Below are the substitution energy and distance to the site's neighbours of 7 tin-doped crystals that contain sulfur. The calculations used PBE as implemented in the unnamed code.

| crystal | crystal structure | defect | substitution energy (eV) | mean distance to neighbours (Å) |
|---|---|---|---|---|
| Ag3SbS3 | R3c | Sn-doped, cell of 42 atoms | 0.1 | 2.5813 |
| MgNi4S8 | R-3m | Sn-doped, cell of 26 atoms | 0.2 | 2.5371 |
| Na3SbSeS3 | R3m | Sn-doped, cell of 32 atoms | 0.3 | 2.4534 |
| In2Te2S | Cm | Sn-doped, cell of 30 atoms | 0.9 | 2.8493 |
| Cr4AlCuS8 | F-43m | Sn-doped, cell of 28 atoms | 1.4 | 2.6106 |
| Mo2TeSe2S | – | Sn-doped, sheet, cell of 36 atoms | 1.6 | 2.9141 |
| VCu3S4 | P-43m | Sn-doped, cell of 32 atoms | 4.5 | 2.4208 |

Of all entries, Sn-doped Mo2TeSe2S has the largest distance to the site's neighbours (2.9141 Å) and Sn-doped VCu3S4 the smallest distance to the site's neighbours (2.4208 Å). No clear trend links the distance to the site's neighbours to the substitution energy across these crystals. All defects here are neutral, and their energies are for atoms exchanged with the pure elements.